Below are the mean nearest-neighbour distance, ionisation energy and band gap of 11 single layers, obtained from r2SCAN calculations in VASP.

| crystal | mean nearest-neighbour distance (Å) | ionisation energy (eV) | band gap (eV) |
|---|---|---|---|
| SbPO4 | 1.608 | 6.99 | 5.0 |
| BiBr3 | 2.884 | 7.52 | 3.4 |
| Cd2I2BrCl | 2.811 | 6.72 | 3.0 |
| GeCl2 | 2.685 | 7.17 | 3.0 |
| P | 2.244 | 6.40 | 2.2 |
| HgGeBr6 | 2.542 | 7.16 | 1.8 |
| W2MoS6 | 2.408 | 5.96 | 1.7 |
| Ga3P2N | 1.979 | 5.07 | 1.7 |
| WO2 | 2.044 | 6.62 | 1.5 |
| Zr4TeSe3S4 | 2.625 | 5.85 | 0.6 |
| Pt2SnTe6 | 2.719 | 4.92 | 0.5 |

- The lowest ionisation energy, 4.92 eV, belongs to Pt2SnTe6, and the highest, 7.52 eV, to BiBr3.
- Crystals with a higher ionisation energy tend to have a larger band gap as well.
- Compared with SbPO4, GeCl2 has a higher ionisation energy (7.17 eV against 6.99 eV) but a smaller band gap (3.0 eV against 5.0 eV), contrary to the trend.
- A mean ionisation energy of 7.13 eV is found for the 3 crystals that contain bromine, compared with 6.12 eV for all others.